Mean nearest-neighbour distance, density of states near the Fermi level, degree of spin polarisation near the Fermi level and net spin moment per atom in crystals of space group P4/mmm

The table holds calculated mean nearest-neighbour distance, density of states near the Fermi level, degree of spin polarisation near the Fermi level and net spin moment per atom. It covers 9 crystals of space group P4/mmm. The calculations used r2SCAN in VASP.

| crystal | mean nearest-neighbour distance (Å) | DOS within 0.2 eV of the Fermi level (states/eV per atom) | degree of spin polarisation (%) | net moment per atom (μB) |
|---|---|---|---|---|
| MnCrSe2 | 2.6976 | 0.26 | 91 | 2.2 |
| MnGa | 2.6746 | 0.47 | 23 | 1.5 |
| Mn2Ni5Pt | 2.5231 | 0.50 | 25 | 1.4 |
| FeNi6Pd | 2.4801 | 0.89 | 67 | 0.9 |
| Ca2ZrRuO6 | 2.1370 | 0.20 | 90 | 0.2 |
| SrCaRu2O6 | 2.1195 | 0.23 | 66 | 0.4 |
| Sr2TaRuO6 | 2.1192 | 0.19 | 83 | 0.1 |
| NaLaRu2O6 | 2.1041 | 0.19 | 80 | 0.4 |
| Ca2TiVO6 | 2.0633 | 0.18 | 98 | 0.1 |

The mean nearest-neighbour distance and the density of states near the Fermi level tend to rise together. A larger mean nearest-neighbour distance usually comes with a higher density of states near the Fermi level. Not every pair fits. For MnCrSe2 the mean nearest-neighbour distance is 2.6976 Å and the density of states near the Fermi level is 0.26 states/eV per atom. For FeNi6Pd they are 2.4801 Å and 0.89 states/eV per atom. The density of states near the Fermi level of MnCrSe2 is lower, although its mean nearest-neighbour distance is larger. The mean density of states near the Fermi level is 0.20 states/eV per atom for the 5 crystals that contain oxygen, and 0.53 states/eV per atom for the rest.